Below are band gap, lattice parameter a and lattice parameter b of 11 crystals of space group P1 that contain bromine. They come from PBE+D3(BJ) calculations run in GPAW.

| crystal | band gap (eV) | a (Å) | b (Å) |
|---|---|---|---|
| HfTiBr5Cl3 | 1.69 | 6.208 | 6.36 |
| TaNbBr5Cl3 | 0.84 | 6.938 | 6.98 |
| Zr2Br3Cl5 | 3.06 | 6.298 | 6.47 |
| YTaBr7Cl | 1.46 | 6.500 | 6.55 |
| ZrHfBr7Cl | 2.75 | 6.455 | 6.62 |
| ZrBr3Cl | 2.74 | 6.454 | 6.60 |
| YTaIBr7 | 1.24 | 6.681 | 6.76 |
| HfTiBrCl7 | 2.16 | 6.143 | 6.31 |
| YTaBr7F | 1.61 | 6.441 | 6.45 |
| ZrHfBr3Cl5 | 3.06 | 6.296 | 6.48 |
| YTaBr3Cl5 | 1.38 | 6.311 | 6.32 |

The lattice parameter a ranges from 6.143 Å for HfTiBrCl7 to 6.938 Å for TaNbBr5Cl3. The lattice parameter b and the lattice parameter a tend to rise together. The tendency does not hold for ZrHfBr3Cl5 and YTaBr7F. ZrHfBr3Cl5 has a larger lattice parameter b (6.48 Å vs. 6.45 Å). Its lattice parameter a is nonetheless smaller (6.296 Å vs. 6.441 Å). The mean lattice parameter a is 6.574 Å among the 5 crystals that contain tantalum. It is 6.309 Å among the others. Some of these crystals exist only on paper. Calculations like these cannot show which of them can be made.